**A table of surface energy and density of states near the Fermi level for films that contain silicon**

The table below lists the surface energy and density of states near the Fermi level of 13 films that contain silicon, all calculated with PBEsol in VASP 6.6.1.

| crystal | crystal structure | film | surface energy (J/m²) | DOS within 0.2 eV of the Fermi level (states/eV per atom) |
|---|---|---|---|---|
| CoWSi(100) | Pnma | 9.0 Å | 3.56 | 0.93 |
| TiNiSi(100) | Pnma | 6.1 Å | 2.90 | 0.78 |
| Ta3Si5Ge(001) | C2 | 13.2 Å | 2.62 | 0.64 |
| NiSi(100) | Pnma | 12.8 Å | 2.44 | 0.43 |
| ZrTiSi4(110) | F222 | 6.4 Å | 2.24 | 0.55 |
| HfSi2(100) | Cmcm | 9.1 Å | 2.16 | 0.50 |
| MoSiGe(110) | I4mm | 4.6 Å | 2.10 | 0.74 |
| TiSiGe(010) | Fdd2 | 4.3 Å | 1.77 | 0.76 |
| TiSi(10-10) | NiAs type | 8.9 Å | 1.49 | 0.63 |
| NiPdSiGe(001) | P2_1/m | 18.0 Å | 1.46 | 0.36 |
| Si4C(010) | C2/m | 5.2 Å | 1.28 | 0.29 |
| NiSi2(111) | fluorite | 6.2 Å | 1.26 | 0.44 |
| Si7C(010) | Cm | 5.4 Å | 1.24 | 0.21 |

There is a general tendency for the density of states near the Fermi level to be higher in crystals whose surface energy is higher. Exceptions exist. Take NiSi(100): its surface energy, 2.44 J/m², is higher than that of TiSiGe(010), 1.77 J/m². Yet its density of states near the Fermi level, 0.43 states/eV per atom, is lower than that of TiSiGe(010), 0.76 states/eV per atom. The table spans surface energy values from 1.24 J/m² for Si7C(010) up to 3.56 J/m² for CoWSi(100).